The table below lists the density, estimated Vickers hardness and mean nearest-neighbour distance of 14 crystals that contain antimony, all calculated with PBE in CP2K.

| crystal | density (g/cm³) | estimated Vickers hardness (GPa) | mean nearest-neighbour distance (Å) |
|---|---|---|---|
| In4Sb2AsP (P3m1) | 5.172 | 3.15 | 2.7219 |
| GaIn2Sb2P (P3m1) | 5.097 | 3.69 | 2.6587 |
| Al2In2Sb3As (Cmm2) | 4.751 | 3.79 | 2.6569 |
| Al2GaInSb4 (I-42m) | 4.745 | 4.05 | 2.7197 |
| AlSb (zinc blende) | 4.068 | 4.52 | 2.7015 |
| AlGaSbP (P3m1) | 4.051 | 4.85 | 2.4759 |
| Al2InSbP2 (P3m1) | 3.797 | 5.14 | 2.4517 |
| Ga2InSbP2 (Imm2) | 4.728 | 5.19 | 2.4775 |
| Al4SbAs3 (Pmm2) | 3.745 | 5.65 | 2.5131 |
| Ga4SbAs2P (I-42m) | 4.899 | 5.87 | 2.4662 |
| AlBSb2 (R3m) | 4.779 | 6.32 | 2.4173 |
| InBSbP (P3m1) | 5.139 | 6.72 | 2.2237 |
| AlB2SbP2 (P3m1) | 3.759 | 11.43 | 2.1398 |
| B3SbAsP (P3m1) | 4.883 | 17.03 | 2.0612 |

The highest estimated Vickers hardness in this set belongs to B3SbAsP (17.03 GPa). The lowest belongs to In4Sb2AsP (3.15 GPa). On the whole, mean nearest-neighbour distance and estimated Vickers hardness move in opposite directions here: a larger mean nearest-neighbour distance usually comes with a lower estimated Vickers hardness.

An example that goes the other way: the mean nearest-neighbour distance of Al2GaInSb4 (2.7197 Å) is larger than that of GaIn2Sb2P (2.6587 Å), and still Al2GaInSb4 has a higher estimated Vickers hardness, 4.05 GPa compared with 3.69 GPa. Grouping the rows helps here: the crystals that contain boron, 4 in all, have a mean estimated Vickers hardness of 10.38 GPa, and the others have a mean of 4.59 GPa.